**Calculated maximum shift of a host atom and defect formation energy of copper interstitials**

Using UPET 0.3.1, we computed the maximum shift of a host atom and defect formation energy of 8 copper interstitials at the PET-OMat-S+D3(BJ) level. The results are listed in the table.

```
crystal  crystal structure                                                                     defect  max. shift of a host atom (Å)  defect formation energy (eV)
SiC                 P6_3mc                                          Cu interstitial, cell of 49 atoms                          0.121                         4.869
ZnS               wurtzite                                          Cu interstitial, cell of 37 atoms                          0.133                         2.112
WSe2              P6_3/mmc                                          Cu interstitial, cell of 25 atoms                          0.224                         1.633
AlGa2P3               P3m1                                          Cu interstitial, cell of 25 atoms                          0.091                         1.523
ZrPtSi        half-Heusler                                          Cu interstitial, cell of 25 atoms                          0.065                         1.105
WMoS4                P-6m2  Cu interstitial, +3% biaxial strain in the (0001) plane, cell of 25 atoms                          0.185                         0.736
Mo2TeS3               P3m1                                          Cu interstitial, cell of 25 atoms                          0.200                         0.644
ZrHfSe4              P-3m1                                          Cu interstitial, cell of 25 atoms                          0.034                         0.299
```

Among the crystals considered, the Cu interstitial in WSe2 has the largest maximum shift of a host atom (0.224 Å), whereas the Cu interstitial in ZrHfSe4 has the smallest maximum shift of a host atom (0.034 Å). Across the crystals listed, the maximum shift of a host atom gives no reliable indication of the defect formation energy. A mean maximum shift of a host atom of 0.173 Å is found for the 3 crystals that contain sulfur, and one of 0.107 Å for all others.

Only neutral defects are considered here, and the energies assume that atoms are exchanged with the pure elements.